# Formation energy, density of states near the Fermi level, mean nearest-neighbour distance and density across crystals that contain copper

Below you'll find formation energy, density of states near the Fermi level, mean nearest-neighbour distance and density for 9 crystals that contain copper. These are calculated values. I used Quantum ESPRESSO with PBEsol.

| crystal | formation energy (eV/atom) | DOS within 0.2 eV of the Fermi level (states/eV per atom) | mean nearest-neighbour distance (Å) | density (g/cm³) |
|---|---|---|---|---|
| CuAg2Sn (Pmm2) | 0.0132 | 0.3 | 2.813 | 9.88 |
| Cu2Sb (P4/nmm) | 0.0070 | 0.3 | 2.564 | 8.76 |
| Al2Cu (P-3m1) | -0.1008 | 0.3 | 2.541 | 4.56 |
| Cu3Pt (P-6m2) | -0.0446 | 0.3 | 2.535 | 12.80 |
| AlCu3 (Pmm2) | -0.1590 | 0.3 | 2.523 | 7.51 |
| AlCuPt (half-Heusler) | -0.2487 | 0.4 | 2.461 | 10.33 |
| Al3CoNiCu (P3m1) | -0.4796 | 0.4 | 2.457 | 6.10 |
| MgHfCu2S4 (P-3m1) | -0.7735 | 0.4 | 2.206 | 4.75 |
| BaAlCuH6 (F-43m) | -0.1781 | 0.1 | 1.932 | 3.79 |

Of all these crystals, CuAg2Sn has the largest mean nearest-neighbour distance and BaAlCuH6 the smallest. The values are 2.813 Å and 1.932 Å. If you sort by mean nearest-neighbour distance, the formation energy mostly rises along with it. A larger mean nearest-neighbour distance tends to mean a higher formation energy. Compare Al3CoNiCu with BaAlCuH6. Al3CoNiCu has a larger mean nearest-neighbour distance (2.457 Å against 1.932 Å). Its formation energy, though, is lower: -0.4796 eV/atom against -0.1781 eV/atom.